**Poisson's ratio, Debye temperature and shear modulus: values for crystals that contain chlorine**

Calculations with PET-OMat-S+D3(BJ) in UPET 0.3.1 supplied the Poisson's ratio, Debye temperature and shear modulus shown below for 15 crystals that contain chlorine. The column of mean atomic mass is fixed by the formula of each crystal and is not a computed result.

| crystal | mean atomic mass (u) | Poisson's ratio | elastic Debye temperature (K) | shear modulus (GPa) |
|---|---|---|---|---|
| Li2HCl (R-3m) | 12.6 | 0.2256 | 535.69 | 23.9 |
| TiBrCl (P4/nmm) | 54.4 | 0.2267 | 350.49 | 36.6 |
| Sr3NCl3 (Pm-3m) | 54.7 | 0.2254 | 328.95 | 30.4 |
| LaClO (P4/nmm) | 63.5 | 0.2999 | 314.65 | 35.2 |
| LaYCl6 (P-6) | 55.1 | 0.2734 | 265.16 | 20.1 |
| Ca3BiCl3 (Pm-3m) | 62.2 | 0.2539 | 248.00 | 18.6 |
| SrBiClO2 (Cmcm) | 72.8 | 0.2940 | 226.14 | 20.6 |
| Cs2NaScCl6 (Fm-3m) | 54.6 | 0.2514 | 225.07 | 13.7 |
| Cs2NaInCl6 (Fm-3m) | 61.6 | 0.2514 | 208.02 | 13.1 |
| Al2PBrCl2 (P2/m) | 39.3 | 0.2538 | 205.38 | 8.5 |
| CsNaPb2Cl6 (P4/mmm) | 78.3 | 0.2859 | 168.96 | 10.1 |
| Rb2ICl (P4/mmm) | 83.3 | 0.2923 | 141.82 | 7.6 |
| LiAgCl2 (R3m) | 46.4 | 0.4290 | 131.78 | 4.1 |
| Rb2Au2ICl5 (P1) | 86.9 | 0.3394 | 112.34 | 5.2 |
| Rb2Au2I3Cl3 (P1) | 105.2 | 0.3600 | 82.93 | 3.3 |

A higher Poisson's ratio generally goes with a lower Debye temperature in this table, with some exceptions. Compared with Al2PBrCl2, LaClO has the higher Poisson's ratio (0.2999 against 0.2538) and yet the higher Debye temperature (314.65 K against 205.38 K). Close agreement in Poisson's ratio between Li2HCl and TiBrCl (0.2256 against 0.2267) is not matched in Debye temperature, where the values are 535.69 K and 350.49 K.